This table collects calculated maximum atomic spin moment, lattice parameter a and density for 6 crystals of the CsCl type that contain cobalt. The method throughout is LDA, and the program is SIESTA. The mean atomic mass needs no calculation of this kind, since it is fixed by the formula of each crystal.

| crystal | max. spin moment of an atom (μB) | a (Å) | mean atomic mass (u) | density (g/cm³) |
|---|---|---|---|---|
| CoSi | 0.181 | 2.7312 | 43.5 | 7.1 |
| FeCo | 2.648 | 2.7701 | 57.4 | 9.0 |
| ZnCo | 0.539 | 2.7948 | 62.2 | 9.5 |
| CoW | 0.685 | 2.9381 | 121.4 | 15.9 |
| TaCo | 0.255 | 2.9952 | 119.9 | 14.8 |
| CoPb | 0.789 | 3.2111 | 133.1 | 13.3 |

The density and the mean atomic mass tend to go together here. Where the density is higher, the mean atomic mass is mostly higher as well. One exception is CoW. Its density is higher than that of CoPb (15.9 g/cm³ against 13.3 g/cm³), yet its mean atomic mass is lower (121.4 u against 133.1 u). For CoPb, the heavier atoms would by themselves give a higher density than for CoW. Its atoms, however, take up more room (16.55 Å³ per atom against 12.68 Å³), and this is what makes CoPb the less dense of the two. With LDA, calculated volumes tend to be slightly too small, and the densities correspondingly slightly too high.